### Crystals of space group I4_1/amd that contain tellurium compared by volumes per atom

For 8 crystals of space group I4_1/amd that contain tellurium, we calculated the volumes per atom with PBE in VASP, and the results are listed in the table. Do not confuse the mean atomic mass with the calculated values. It is taken from the formula.

\begin{tabular}{lrr}
\hline
crystal & mean atomic mass (u) & volume per atom (Å³) \\
\hline
TeS2 & 63.91 & 22.4 \\
BeTe2 & 88.07 & 22.9 \\
As2Te & 92.48 & 24.6 \\
BeTe & 68.31 & 29.5 \\
InTe2 & 123.34 & 30.7 \\
NaLaTe2 & 104.27 & 34.8 \\
Bi2Te & 181.85 & 36.1 \\
BiTe2 & 154.73 & 46.4 \\
\hline
\end{tabular}

As a rule, the crystals with a larger volume per atom also have a higher mean atomic mass, though the rule is not strict. BeTe and BeTe2 run against this: BeTe has the larger volume per atom (29.5 Å³ against 22.9 Å³), yet its mean atomic mass is lower (68.31 u against 88.07 u). If we sort the table by volume per atom, BiTe2 comes out on top with 46.4 Å³ and TeS2 at the bottom with 22.4 Å³.